For 10 crystals of four elements, the minimum optical phonon frequency, Poisson's ratio and longitudinal speed of sound were calculated with PBEsol using VASP, and the results are given below.

```
crystal	min. optical phonon at Γ (cm⁻¹)	Poisson's ratio	longitudinal speed of sound (km/s)
Be2Cd2TeSe3 (P3m1)	26	0.328	4.024
ZnInAgTe3 (Cm)	29	0.342	3.420
Be3HgSe2S2 (Pmm2)	34	0.280	5.036
Cu2HgSiSe4 (I-42m)	34	0.340	4.027
YTi2S4I (P4/mmm)	41	0.292	5.318
GaInBAs3 (Imm2)	49	0.278	4.853
MgMnTeSe (Pmm2)	53	0.376	3.844
Hf2TiTaN4 (I-4m2)	123	0.264	6.561
Nb2W2CN (P4mm)	125	0.266	6.565
MnZnC2O6 (R-3)	149	0.318	6.751
```

The Poisson's ratio and the longitudinal speed of sound tend to move in opposite directions: a higher Poisson's ratio usually goes with a lower longitudinal speed of sound. The tendency does not hold for MnZnC2O6 and GaInBAs3. Although the Poisson's ratio of MnZnC2O6 is higher (0.318 against 0.278), its longitudinal speed of sound is higher (6.751 km/s against 4.853 km/s). Grouping the crystals shows that the 3 which contain tellurium reach a mean Poisson's ratio of 0.349, against 0.291 for the others.

Some of the crystals considered here exist only on paper, and the calculations do not show whether all of them can be made.